Crystals that contain zirconium and their computed density and volume per atom

For 8 crystals that contain zirconium, we calculated density and volume per atom with SevenNet-0 as implemented in SevenNet 0.13.0, and the results are collected below. The formula alone gives the mean atomic mass, so that column does not depend on the calculations.

| crystal | density (g/cm³) | mean atomic mass (u) | volume per atom (Å³) |
|---|---|---|---|
| CaZrAl2O6 (R32) | 4.6 | 28.1 | 10.111 |
| Ca2ZrRuO6 (I4/m) | 4.8 | 36.8 | 12.727 |
| ZrRuPb2O6 (I4/m) | 8.6 | 70.3 | 13.550 |
| PbZrO3 (Amm2) | 7.6 | 69.3 | 15.235 |
| ZrSi3Ge2C2 (P3m1) | 4.6 | 43.1 | 15.426 |
| Zr9Pd11 (I4/m) | 8.8 | 99.6 | 18.734 |
| Zr3Au4 (R-3) | 12.6 | 151.7 | 20.045 |
| Zr3TaGe2C2 (Cmm2) | 6.4 | 78.0 | 20.221 |

The mean atomic mass and the volume per atom move in the same direction for most of these crystals, with a higher mean atomic mass generally meaning a larger volume per atom. The tendency does not hold for ZrRuPb2O6 and ZrSi3Ge2C2. The mean atomic mass is 70.3 u for ZrRuPb2O6 and 43.1 u for ZrSi3Ge2C2, while the volume per atom is 13.550 Å³ and 15.426 Å³ respectively, so the volume per atom of ZrRuPb2O6 is smaller.

The volume per atom runs from 10.111 Å³ for CaZrAl2O6 up to 20.221 Å³ for Zr3TaGe2C2. The 4 crystals that contain oxygen have a mean volume per atom of 12.906 Å³, and the others one of 18.607 Å³.